Let's look at 12 films that contain oxygen. We use CP2K 2026.2 with PBE to calculate their band gap, electron affinity and ionisation energy, and the table sums them up. We take the crystal structures as relaxed beforehand with PBEsol, and compute everything here on top of them.

```
crystal,crystal structure,film,band gap (eV),electron affinity (eV),ionisation energy (eV)
LiYO2(010),P2_1/c,9.1 Å,3.04,1.6,4.6
ZrSiO4(110),F-43m,8.8 Å,1.01,4.8,5.8
MgTiO3(0001),R-3,4.6 Å,3.49,1.5,4.9
MoPbO4(001),I4_1/a,12.0 Å,2.51,4.5,7.0
HfCdAs2O8(100),I-4m2,10.3 Å,2.57,4.8,7.4
MgZnO2(010),Cm,4.9 Å,2.19,3.4,5.6
ZrTiO4(100),C2/m,10.1 Å,1.94,4.0,5.9
ZnCdO2(11-20),R3m,5.0 Å,1.11,4.6,5.7
ZrHfO4(100),Pmmn,7.1 Å,3.59,2.4,6.0
In2O3(0001),R-3c,4.9 Å,1.25,4.4,5.6
TiO2(100),rutile,4.6 Å,3.24,4.7,8.0
WO3(100),P4/ncc,5.3 Å,2.56,5.9,8.5
```

If we compare any two crystals, the one with the larger electron affinity most often has the higher ionisation energy as well. Take ZrSiO4(110) and MoPbO4(001). The electron affinity of ZrSiO4(110) is larger, 4.8 eV against 4.5 eV, but its ionisation energy, 5.8 eV, is lower than that of MoPbO4(001), 7.0 eV. Of all these crystals, MgTiO3(0001) shows the smallest electron affinity at 1.5 eV, while WO3(100) reaches 5.9 eV, the largest electron affinity here.